# Calculated band gaps for crystals of four elements

Table of band gaps, calculated with r2SCAN in GPAW, covering 11 crystals of four elements. Mean atomic mass comes straight from the formula, not from the calculations.

```
crystal     structure  mean atomic mass (u)  band gap (eV)
Co4CuPt3O8       R-3m                 63.28           0.00
Cu2HgGeTe4       Aem2                113.84           0.00
AlCuAgPt         Pmmm                 98.37           0.00
Ag2HgSnS4        Ama2                 82.91           0.00
TaMo2Si5Ge         Cm                 65.10           0.00
CdHgSeS         I-4m2                106.01           0.31
LuScAlN3         Imm2                 48.15           0.84
Sn4SeSO6          R3m                 56.82           2.15
Mg2GaAgS4      Pmn2_1                 44.31           2.82
HfSiSn2O8         R3m                 47.67           3.59
KScHf2O6         Amm2                 53.70           3.93
```

In crystals whose band gap is larger, the mean atomic mass is mostly lower. Against the trend, CdHgSeS has a mean atomic mass of 106.01 u, higher than the 63.28 u of Co4CuPt3O8, even though its band gap of 0.31 eV is larger than the 0.00 eV of Co4CuPt3O8. Taking only the 4 crystals that contain oxygen gives a mean band gap of 2.42 eV. All other entries give 0.57 eV.